### Table of mean nearest-neighbour distance and density for crystals of space group R3m

This table covers mean nearest-neighbour distance and density for 8 crystals of space group R3m. The numbers come from calculations. They were run in MACE 0.3.16 with MACE-MPA-0+D3(BJ). The mean atomic mass is not a calculated result. It follows from the formula.

\begin{tabular}{lrrr}
\hline
crystal & mean atomic mass (u) & mean nearest-neighbour distance (Å) & density (g/cm³) \\
\hline
BaSrHf2O6 & 67.79 & 2.248 & 7.87 \\
LiCNO & 12.24 & 1.447 & 1.77 \\
KScTeS & 60.93 & 2.832 & 3.82 \\
Mg3ZnO4 & 25.29 & 2.111 & 4.39 \\
GaIn3AsP3 & 72.75 & 2.503 & 4.80 \\
TiSi3O8 & 21.68 & 1.630 & 1.91 \\
Mo2SeS3 & 61.18 & 2.431 & 5.58 \\
Sc2O3 & 27.58 & 2.056 & 3.72 \\
\hline
\end{tabular}

The mean nearest-neighbour distance and the mean atomic mass tend to rise together. A larger mean nearest-neighbour distance usually comes with a higher mean atomic mass. Some crystals may not follow. An exception is KScTeS compared with BaSrHf2O6. Its mean nearest-neighbour distance is larger: 2.832 Å versus 2.248 Å. Its mean atomic mass is lower: 60.93 u versus 67.79 u. KScTeS has the largest mean nearest-neighbour distance in the table, at 2.832 Å. LiCNO has the smallest, at 1.447 Å.